Calculated distance to the site's neighbours and change in volume per atom of point defects in crystals that contain germanium

For 14 point defects in crystals that contain germanium, the distance to the site's neighbours and change in volume per atom were calculated with rev-vdW-DF2, using VASP, and the results are collected in the following table.

```
crystal      crystal structure                                           defect  mean distance to neighbours (Å)  change in volume (%)
GeS                       Pnma                                           25% Ag                           2.6711                -6.173
GeSnTeSe                Pmn2_1    25% Bi, −3% biaxial strain in the (010) plane                           2.9849                -0.918
ScGeSbTe4                  R3m                       Bi-doped, cell of 28 atoms                           2.9727                -0.853
GeBi2Te4                  R-3m                       Pb-doped, cell of 28 atoms                           3.2134                -0.730
Sc4GeTe7                 P-3m1                       Sb-doped, cell of 36 atoms                           2.9689                -0.675
GeSb2Te3Se                 R3m                       Bi-doped, cell of 28 atoms                           3.0181                -0.549
GeSb4Te7                 P-3m1                       Bi-doped, cell of 36 atoms                           3.0808                -0.457
Ge2SeS                  Pmn2_1                       Al-doped, cell of 32 atoms                           2.3003                -0.284
GeSnSe2                 Pmc2_1  25% Sb, −0.5% biaxial strain in the (001) plane                           2.8843                -0.263
GeSn2Se6                 P-3m1                       Nb-doped, cell of 36 atoms                           2.6233                -0.234
Ge2Sb2Te5                P-3m1                                           25% Pb                           3.2380                -0.146
GeBi2Sb2Te7               P3m1                        I-doped, cell of 36 atoms                           3.2971                 1.056
Ge3F8                   P2_1/c                                          16.7% P                           1.6397                 3.792
Ge4Se3S                     Pm                                         16.7% Bi                           2.8993                 4.718
```

In these data, knowledge of the change in volume per atom gives little indication of the distance to the site's neighbours. The 8 crystals that contain tellurium have a mean distance to the site's neighbours of 3.0967 Å, compared with 2.5030 Å for the remainder.